# Table: work function, density of states near the Fermi level and mean nearest-neighbour distance of films with (110) faces that contain carbon

Here you find 6 films with (110) faces that contain carbon, each with its work function, density of states near the Fermi level and mean nearest-neighbour distance. These numbers come from PBEsol calculations run in GPAW 26.7.0.

```
crystal        crystal structure                    film  work function (eV)  DOS within 0.2 eV of the Fermi level (states/eV per atom)  mean nearest-neighbour distance (Å)
Si2GeC(110)               Pmn2_1                   9.2 Å               4.354                                                       0.23                                2.006
LaC2(110)                 I4/mmm                  11.0 Å               2.535                                                       0.35                                1.737
Ta3Nb2C5(110)                  –  8 Å, Nb at the surface               4.040                                                       0.38                                2.031
Ta2VC3(110)                    –   9 Å, V at the surface               4.462                                                       0.44                                2.106
TiC(110)               rock salt                   4.6 Å               4.071                                                       0.51                                2.113
TaVC2(110)                P4/mmm                  10.8 Å               3.949                                                       0.52                                2.093
```

The highest density of states near the Fermi level in the table belongs to TaVC2(110), with 0.52 states/eV per atom, and the lowest to Si2GeC(110), with 0.23 states/eV per atom. In most cases, the crystal with the higher density of states near the Fermi level also has the larger mean nearest-neighbour distance. LaC2(110) and Si2GeC(110) go against this tendency. With a density of states near the Fermi level of 0.35 states/eV per atom, LaC2(110) is above Si2GeC(110) (0.23 states/eV per atom), while the mean nearest-neighbour distance of LaC2(110), 1.737 Å, is smaller than that of Si2GeC(110), 2.006 Å.